### Data brief on crystals that contain sulfur: density and volume per atom

I ran PBE calculations in VASP on 12 crystals that contain sulfur, and the table below collects their density and volume per atom. The mean atomic mass needs no calculation. It is fixed by the formula.

```
crystal   structure  mean atomic mass (u)  density (g/cm³)  volume per atom (Å³)
GaSi2S2       P-3m1                    38            3.022                 20.88
Sn2TeS     P6_3/mmc                    99            5.641                 29.22
Be2CdS2        Cmmm                    39            3.372                 19.16
TiSnS4        F-43m                    49            4.525                 18.03
Cd4SeS3          C2                    78            4.794                 27.05
Sb2S         P4/mmm                    92            5.639                 27.05
Nb3Sn2S2       R-3m                    83            6.555                 21.00
Zn5CdS6        P3m1                    53            4.127                 21.18
Ga2SeS2      P6/mmm                    57            3.561                 26.35
Si4S         P4/mmm                    29            2.713                 17.68
Be2S          P-4m2                    17            2.115                 13.11
ZnS3        P-42_1m                    40            3.665                 18.30
```

Sn2TeS has the largest volume per atom here (29.22 Å³), while Be2S has the smallest (13.11 Å³). As a rule, the mean atomic mass is higher where the volume per atom is larger, with some exceptions. Compare GaSi2S2 with TiSnS4: GaSi2S2 has the larger volume per atom (20.88 Å³ versus 18.03 Å³), but a mean atomic mass (38 u) that is lower than that of TiSnS4 (49 u). For GaSi2S2 and Nb3Sn2S2, a near match in volume per atom (20.88 Å³, 21.00 Å³) comes with a clear gap in mean atomic mass (38 u, 83 u).